Calculation of density and volume per atom for crystals that contain lithium

For 7 crystals that contain lithium, the density and volume per atom were calculated with PET-OMAD-S+D3(BJ) using UPET, and the values are given below. The mean atomic mass in the table is not a result of the calculations but follows from the formula.

| crystal | structure | mean atomic mass (u) | density (g/cm³) | volume per atom (Å³) |
|---|---|---|---|---|
| LiO | P6_3/mmc | 11 | 2.49 | 7.638 |
| NaLiNb2O6 | R3 | 31 | 4.67 | 11.083 |
| Li2MgSb2O7 | I4/mmm | 33 | 4.83 | 11.269 |
| NaLi2Sb | Heusler | 40 | 3.70 | 17.800 |
| Li2Zn2AsP | P-4m2 | 42 | 4.53 | 15.292 |
| LiGaSeS | P2/c | 47 | 4.66 | 16.732 |
| NaLiTa2S6 | R32 | 58 | 5.06 | 19.171 |

Where the mean atomic mass is higher, the volume per atom is mostly larger too. Against the trend, a higher mean atomic mass is found for Li2Zn2AsP than for NaLi2Sb (42 u and 40 u), whereas the volume per atom of Li2Zn2AsP is smaller: 15.292 Å³, compared with 17.800 Å³. For the 3 entries that contain oxygen, the mean volume per atom comes to 9.997 Å³. The other entries give a mean of 17.249 Å³.